The table lists the bulk modulus and mean nearest-neighbour distance of 12 crystals of space group P-1, calculated with SevenNet-l3i5 in SevenNet.

```
crystal       bulk modulus (GPa)  mean nearest-neighbour distance (Å)
AlInAg2O4                 126.65                               2.0270
Zr2HfSnO8                 196.32                               2.0995
LiNbH3O                    60.45                               1.8930
Hf2TiVO8                  215.42                               1.9824
TaV3B4                    263.19                               2.0268
HfTiTa4Nb2C8              294.46                               2.2188
NaSb3H2O9                  30.85                               1.6732
AgGeF6                     22.13                               1.8699
ZrHf3O8                   169.69                               2.0595
NaLiSc4Au2O8              106.10                               2.0345
HfGeSn2O8                 190.04                               1.9916
La2FeSiO6                 152.21                               1.9646
```

The lowest bulk modulus in the table is that of AgGeF6 (22.13 GPa), and the highest bulk modulus is that of HfTiTa4Nb2C8 (294.46 GPa). In most cases, the bulk modulus is higher where the mean nearest-neighbour distance is larger.

NaLiSc4Au2O8 and Hf2TiVO8 depart from this tendency. NaLiSc4Au2O8 has the larger mean nearest-neighbour distance (2.0345 Å against 1.9824 Å), yet its bulk modulus (106.10 GPa) is lower than that of Hf2TiVO8 (215.42 GPa). ZrHf3O8 and TaV3B4 do not follow the tendency either. The mean nearest-neighbour distance of ZrHf3O8 (2.0595 Å) is larger than that of TaV3B4 (2.0268 Å), and the bulk modulus of ZrHf3O8 (169.69 GPa) is nevertheless lower than that of TaV3B4 (263.19 GPa). AlInAg2O4 and TaV3B4 have nearly the same mean nearest-neighbour distance (2.0270 Å and 2.0268 Å), but their bulk modulus differs clearly: 126.65 GPa against 263.19 GPa.